This table gives band gap, volume per atom and density for 6 crystals of space group P1. They were computed in VASP at the PBEsol level. The mean atomic mass is not a calculated result but follows from the formula.

```
crystal     mean atomic mass (u)  band gap (eV)  volume per atom (Å³)  density (g/cm³)
La8Se3S5O4                 78.62          2.089                  22.7             5.76
SiSn                       73.40          0.000                  23.7             5.14
Ta4Nb2CN2                 105.52          0.000                  13.3            13.20
MgZn3Cl8                   42.00          4.265                  26.1             2.67
Zn6Te2Se3S                 76.37          0.425                  21.3             5.95
Ga2CuAgSe4                 78.34          0.000                  23.1             5.63
```

Of all entries, MgZn3Cl8 has the largest volume per atom (26.1 Å³) and Ta4Nb2CN2 the smallest (13.3 Å³). The order by density is the exact reverse of the order by volume per atom.